This table holds calculated elastic constant C33, bulk modulus and density for 8 crystals of space group R-3m. The calculations used PBE+D3(BJ) and were run in the unnamed code. The mean atomic mass column is derived from the formulas, not from the calculations.

<table>
<tr><th>crystal</th><th>C33 (GPa)</th><th>bulk modulus (GPa)</th><th>density (g/cm³)</th><th>mean atomic mass (u)</th></tr>
<tr><td>V2Mo2O11</td><td>47</td><td>57.2</td><td>3.69</td><td>31.32</td></tr>
<tr><td>CdCl2</td><td>20</td><td>20.4</td><td>4.03</td><td>61.10</td></tr>
<tr><td>NaAsSe2</td><td>69</td><td>47.1</td><td>4.74</td><td>63.96</td></tr>
<tr><td>InP</td><td>140</td><td>58.0</td><td>4.70</td><td>72.90</td></tr>
<tr><td>Bi2Te2O</td><td>44</td><td>40.5</td><td>8.56</td><td>137.83</td></tr>
<tr><td>Bi2Te2S</td><td>44</td><td>37.2</td><td>7.64</td><td>141.04</td></tr>
<tr><td>Bi4Te3Se3</td><td>47</td><td>39.0</td><td>7.85</td><td>145.56</td></tr>
<tr><td>Bi2Te2Se</td><td>46</td><td>37.6</td><td>7.87</td><td>150.43</td></tr>
</table>

Of the crystals in the table, InP has the highest bulk modulus, at 58.0 GPa, and CdCl2 has the lowest bulk modulus, at 20.4 GPa. Crystals with a higher elastic constant C33 mostly have a higher bulk modulus as well. Bi2Te2Se does not follow this: its elastic constant C33 is higher than that of Bi2Te2O (46 GPa against 44 GPa), yet its bulk modulus is lower (37.6 GPa against 40.5 GPa). Along Bi2Te2O 40.5 GPa, Bi2Te2S 37.2 GPa, Bi2Te2Se 37.6 GPa, where one element moves down its group, the bulk modulus follows no steady trend.